# Notes on shear modulus, elastic constant C13 and maximum zone-centre phonon frequency without LO shift in crystals of space group R-3m

Calculated shear modulus, elastic constant C13 and maximum zone-centre phonon frequency without LO shift for 10 crystals of space group R-3m (SevenNet-l3i5+D3(BJ), SevenNet). The column of mean atomic mass was worked out from the formulae, not calculated.

| crystal | shear modulus (GPa) | C13 (GPa) | max. phonon at Γ, no LO shift (cm⁻¹) | mean atomic mass (u) |
|---|---|---|---|---|
| ScAuO2 | 34.03 | 121.49 | 611 | 68.5 |
| YSc4N5 | 137.46 | 103.92 | 676 | 33.9 |
| HfGe5N8 | 123.86 | 103.39 | 793 | 46.7 |
| SrZn3O4 | 42.76 | 96.95 | 509 | 43.5 |
| Sc3Zn2AlO8 | 72.28 | 96.42 | 633 | 30.0 |
| Mg3Zn2O5 | 86.09 | 95.62 | 625 | 28.4 |
| Bi8Se9 | 15.00 | 29.42 | 172 | 140.2 |
| MnBi2Te2Se2 | 17.70 | 28.53 | 164 | 126.6 |
| Li3AgCl4 | 13.22 | 24.67 | 404 | 33.8 |
| BiSbTeSe2 | 15.71 | 23.40 | 185 | 123.3 |

Of all entries, ScAuO2 shows the highest elastic constant C13 (121.49 GPa) and BiSbTeSe2 the lowest (23.40 GPa). Where the elastic constant C13 is higher, the maximum zone-centre phonon frequency without LO shift tends to be higher as well. Against the trend, ScAuO2 has a maximum zone-centre phonon frequency without LO shift of 611 cm⁻¹, lower than the 793 cm⁻¹ of HfGe5N8, even though its elastic constant C13 of 121.49 GPa is higher than the 103.39 GPa of HfGe5N8. Mean elastic constant C13: 27.12 GPa for the 3 crystals that contain selenium, 91.78 GPa for the rest.